For 7 sheets that contain bismuth, the mean nearest-neighbour distance, effective electron mass and minimum direct gap were calculated with PBE+D4 using CP2K, and the results are gathered in the following table.

| crystal | form | mean nearest-neighbour distance (Å) | electron mass (mₑ) | minimum direct gap (eV) |
|---|---|---|---|---|
| Bi2S3 | single layer | 2.6760 | 0.328 | 1.57 |
| InBi2SbS6 | single layer | 2.6663 | 0.210 | 1.35 |
| InBi2SbSe6 | single layer | 2.8050 | 0.165 | 1.16 |
| InBi2SbTe6 | single layer | 3.0185 | 0.321 | 0.87 |
| Bi2Te2Se | 2 layers | 3.0560 | 0.084 | 0.60 |
| Bi2TeSe2 | 2 layers | 2.9442 | 0.095 | 0.58 |
| Bi3SbTe6 | 2 layers | 3.0753 | 0.089 | 0.56 |

The largest minimum direct gap in the table is found for Bi2S3, namely 1.57 eV, and the smallest for Bi3SbTe6, namely 0.56 eV. On the whole, crystals with a larger mean nearest-neighbour distance tend to have a smaller minimum direct gap, although the tendency is not without exceptions. An exception can be seen in Bi2S3 compared with InBi2SbS6, since Bi2S3 has a larger mean nearest-neighbour distance (2.6760 Å as opposed to 2.6663 Å) but a larger minimum direct gap (1.57 eV as opposed to 1.35 eV). For the 4 crystals that contain tellurium, the minimum direct gap averages 0.65 eV, whereas for the remaining crystals it averages 1.36 eV.